## Results for crystals of three elements: density, formation energy and mean nearest-neighbour distance

For 14 crystals of three elements I calculated the density, formation energy and mean nearest-neighbour distance with PET-OMAD-S, using UPET. The results are in the table. I took the mean atomic mass directly from the formula, as it did not come out of the calculations.

| crystal | density (g/cm³) | formation energy (eV/atom) | mean atomic mass (u) | mean nearest-neighbour distance (Å) |
|---|---|---|---|---|
| Si3Ge3N8 (Pm) | 4.3 | -0.7147 | 29.6 | 1.7703 |
| Al4AsP3 (P-43m) | 2.7 | -0.5303 | 34.5 | 2.3841 |
| Ti4SeS7 (R3m) | 3.6 | -1.3233 | 41.2 | 2.4102 |
| Sc2AsN (Cm) | 3.9 | -1.3832 | 44.7 | 2.2094 |
| TiTaAl6 (Cmmm) | 5.2 | -0.3653 | 48.8 | 2.6960 |
| Ga3In2P5 (R3m) | 4.4 | -0.2910 | 59.4 | 2.4020 |
| HfTiN2 (P4/nmm) | 10.1 | -1.9284 | 63.6 | 2.0986 |
| Zn4Se3S (P-43m) | 5.1 | -0.7057 | 66.3 | 2.3771 |
| TiPtSi2 (P2_1/m) | 8.1 | -0.6366 | 74.8 | 2.4550 |
| VZn2Au (P4/mmm) | 11.0 | -0.0657 | 94.7 | 2.6859 |
| InCuAg2 (P-6m2) | 9.6 | 0.1330 | 98.5 | 2.7361 |
| LiLa3Ag4 (Im-3m) | 7.1 | -0.2430 | 106.9 | 3.1902 |
| ZnCd4Te5 (R3m) | 5.8 | -0.3731 | 115.3 | 2.7565 |
| HgSnSe2 (P4/mmm) | 8.2 | -0.2907 | 119.3 | 2.8801 |

Crystals with a larger mean nearest-neighbour distance mostly had a higher formation energy as well. This did not hold for ZnCd4Te5 compared with VZn2Au. With a larger mean nearest-neighbour distance of 2.7565 Å against 2.6859 Å, ZnCd4Te5 still had a lower formation energy, -0.3731 eV/atom against -0.0657 eV/atom. In terms of formation energy, InCuAg2 was at the top with 0.1330 eV/atom and HfTiN2 at the bottom with -1.9284 eV/atom.